### Films that contain tin: ionisation energy, electron affinity, surface energy relative to the bulk and H2 and minimum direct gap

Here we list 8 films that contain tin together with their ionisation energy, electron affinity, surface energy relative to the bulk and H2 and minimum direct gap. The values are results of r2SCAN calculations that we run in GPAW.

```
crystal	crystal structure	film	ionisation energy (eV)	electron affinity (eV)	surface energy against bulk and H2 (J/m²)	minimum direct gap (eV)
Si3GeSn2(11-20)	P3m1	8.2 Å, H-capped	4.635	3.42	0.01	1.2
Si5Sn(11-20)	P3m1	8.0 Å, H-capped	4.813	3.41	0.08	1.4
Si4GeSn(010)	Imm2	18.0 Å, H-capped	4.207	3.61	0.16	0.6
Si3Sn(100)	Pmn2_1	4.0 Å, H-capped	5.178	2.94	0.19	2.2
Si2Sn(100)	I-4m2	4.1 Å, H-capped	4.949	3.37	0.22	1.6
SiSn(010)	Imm2	11.1 Å, H-capped	4.712	3.77	0.22	0.9
Ge3Sn(10-10)	P-3m1	3.6 Å, H-capped	4.861	3.47	0.30	1.4
SiGe2Sn(110)	I-42d	4.2 Å, H-capped	5.088	2.89	0.33	2.3
```

The table shows a tendency for minimum direct gap and ionisation energy to rise together. Compare Si3GeSn2(11-20) with SiSn(010): Si3GeSn2(11-20) has the larger minimum direct gap, 1.2 eV against 0.9 eV, while its ionisation energy of 4.635 eV is lower than the 4.712 eV of SiSn(010).